Table of density and mean nearest-neighbour distance for crystals of two elements

The table covers 12 crystals of two elements. Their density and mean nearest-neighbour distance were obtained from calculations with r2SCAN in VASP.

\begin{tabular}{lrr}
\hline
crystal & density (g/cm³) & mean nearest-neighbour distance (Å) \\
\hline
ZnO (CsCl type) & 7.247 & 2.296 \\
SrMg3 (P6\_3/mmc) & 2.214 & 3.280 \\
ZnPd (P4/mmm) & 10.195 & 2.644 \\
Cu3Sb (Fm-3m) & 8.819 & 2.673 \\
HfSi2 (fluorite) & 6.430 & 2.700 \\
SnO2 (Fddd) & 3.634 & 1.924 \\
Co4B3 (C2/c) & 7.872 & 1.950 \\
Ag2S (P2\_12\_12\_1) & 7.506 & 2.572 \\
NaO (P4/mmm) & 3.170 & 2.240 \\
As2O3 (P4\_2/mcm) & 5.255 & 2.126 \\
InSb (Immm) & 7.144 & 3.043 \\
CdP4 (P2\_1/c) & 3.803 & 2.271 \\
\hline
\end{tabular}

No systematic dependence of the mean nearest-neighbour distance on the density is apparent. The density ranges from 2.214 g/cm³ for SrMg3 to 10.195 g/cm³ for ZnPd.